Computed band gap and surface energy for films that contain potassium

For 8 films that contain potassium, the table lists the band gap and surface energy as computed with LDA. I ran all calculations in VASP 6.6.1.

\begin{tabular}{lrrrr}
\hline
crystal & crystal structure & film & band gap (eV) & surface energy (J/m²) \\
\hline
RbKRe4As4(010) & C2/m & 4.0 Å & 0.000 & 1.374 \\
KMo3S3(0001) & P6\_3/m & 6.6 Å & 0.000 & 1.272 \\
K2PtS2(010) & Immm & 6.9 Å & 1.315 & 0.521 \\
K3Sb(110) & Fm-3m & 8.7 Å & 0.198 & 0.359 \\
K2BrCl(11-20) & R-3m & 8.8 Å & 4.074 & 0.322 \\
K2Se3(110) & Cmc2\_1 & 6.0 Å & 1.332 & 0.291 \\
CsKO(110) & half-Heusler & 9.3 Å & 1.140 & 0.225 \\
KNaH2(110) & P4/mmm & 7.7 Å & 2.413 & 0.168 \\
\hline
\end{tabular}

I observe a tendency for the surface energy to decrease as the band gap increases, with some exceptions. Compare K2BrCl(11-20) and CsKO(110). The band gap of K2BrCl(11-20) is larger (4.074 eV against 1.140 eV), but its surface energy is higher (0.322 J/m² against 0.225 J/m²), contrary to the tendency.